The workflow computed band gaps for 6 crystals of space group Cmcm that contain bromine. It used PBEsol as the method and Quantum ESPRESSO as the program. The results are collected in the following table. The column for mean atomic mass does not come from the calculations. It is derived from the formula of each crystal.

\begin{tabular}{lrr}
\hline
crystal & mean atomic mass (u) & band gap (eV) \\
\hline
AuBr & 138.4 & 0.00 \\
NaIBr2O2 & 56.9 & 2.00 \\
CsAu2Br3 & 127.8 & 1.24 \\
NaBBr4 & 58.9 & 4.18 \\
LiH2BrO & 21.0 & 4.48 \\
NaBr & 51.4 & 3.62 \\
\hline
\end{tabular}

In this table, a higher mean atomic mass tends to go with a smaller band gap. The tendency has exceptions. NaBBr4 and NaIBr2O2 are an example of an exception. Although the mean atomic mass of NaBBr4 is higher, at 58.9 u against 56.9 u, its band gap is larger, at 4.18 eV against 2.00 eV. For LiH2BrO, the band gap is 4.48 eV. No other crystal in the table reaches this value. At the other end, AuBr has the smallest band gap, 0.00 eV. Calculations with PBEsol usually underestimate band gaps compared with measurements.